Calculations with PET-OMat-S in UPET 0.3.1 have now been completed for 9 crystals of space group I-4 that contain sulfur, and the table presents the resulting lattice parameter a, Debye temperature, longitudinal speed of sound and Poisson's ratio.

```
crystal	a (Å)	elastic Debye temperature (K)	longitudinal speed of sound (km/s)	Poisson's ratio
BeSO4	4.6062	567.16	6.0	0.092
Ga4Si2SeS	5.6741	349.27	5.1	0.237
Li2BeSnS4	5.5899	335.67	5.0	0.289
Al2CuAgS4	5.5234	328.63	5.4	0.340
VZnCu2S4	5.3307	301.83	5.1	0.361
SiGeS4	5.7679	282.63	4.1	0.206
ZnInCdCuS4	5.6451	279.94	4.6	0.324
Na2AlGaS4	6.3039	274.82	4.7	0.335
LiIn2AgS4	5.8541	235.50	4.0	0.326
```

On the whole, longitudinal speed of sound and lattice parameter a move in opposite directions across the table, although individual crystals depart from this. One departure from the trend concerns Na2AlGaS4 and SiGeS4. With a longitudinal speed of sound of 4.7 km/s, Na2AlGaS4 lies above SiGeS4 at 4.1 km/s, but its lattice parameter a, 6.3039 Å, is larger than that of SiGeS4, 5.7679 Å. At the upper end of the range, Na2AlGaS4 reaches a lattice parameter a of 6.3039 Å. At the lower end stands BeSO4, with 4.6062 Å.